For 7 crystals of space group P4/mmm that contain nitrogen, we calculated the formation energy, lattice parameter a, Drude plasma energy and basal-plane product of resistivity and mean free path with PBE, using Quantum ESPRESSO. The results are collected in the table below.

```
crystal  formation energy (eV/atom)  a (Å)  Drude plasma energy (eV)  basal-plane product of resistivity and mean free path (×10⁻¹⁶ Ω m²)
ZrHfN2                       -1.744   3.23                     8.884                                                                  6.6
ZrTiN2                       -1.680   3.15                     7.599                                                                  6.6
Zr2CN                        -1.392   3.29                     5.997                                                                 11.9
HfNbCN                       -1.137   3.18                     7.272                                                                  7.7
TiTaCN                       -1.081   3.09                     7.479                                                                  7.2
NbCrCN                       -0.479   3.10                     5.552                                                                  9.4
NbSiCN                        0.051   3.11                     8.040                                                                  5.7
```

As a rule, the basal-plane product of resistivity and mean free path tends to be smaller where the Drude plasma energy is higher. Against the tendency, the basal-plane product of resistivity and mean free path of ZrHfN2 is larger than that of NbSiCN (6.6 ×10⁻¹⁶ Ω m² against 5.7 ×10⁻¹⁶ Ω m²), even though ZrHfN2 has the higher Drude plasma energy (8.884 eV against 8.040 eV). Of all entries, Zr2CN has the largest basal-plane product of resistivity and mean free path (11.9 ×10⁻¹⁶ Ω m²), while NbSiCN has the smallest (5.7 ×10⁻¹⁶ Ω m²).

Calculations of this kind do not show whether all of these crystals can be made, and some of them exist only on paper.